## Calculated elastic constant C33 and maximum zone-centre phonon frequency without LO shift of crystals that contain vanadium

Below are the elastic constant C33 and maximum zone-centre phonon frequency without LO shift of 9 crystals that contain vanadium, as calculated using PET-OMat-S in UPET.

```
crystal	structure	C33 (GPa)	max. phonon at Γ, no LO shift (cm⁻¹)
TaVRh2	P4/mmm	334.41	254.67
SrVP2	I4/mmm	136.60	390.02
HfVN2	P4/mmm	541.45	534.61
Nb3V2N5	I4/mmm	517.61	559.18
VCr2N3	P-3m1	355.63	563.47
Zr5VC4	P-3m1	285.15	625.90
Ta2VC3	P-3m1	508.88	629.56
VInSnC	P3m1	140.99	806.40
Ca2VBO6	R3	149.98	1080.89
```

The maximum zone-centre phonon frequency without LO shift shows no clear dependence on the elastic constant C33 in these results. Of the crystals listed, Ca2VBO6 has the highest maximum zone-centre phonon frequency without LO shift (1080.89 cm⁻¹) and TaVRh2 the lowest (254.67 cm⁻¹).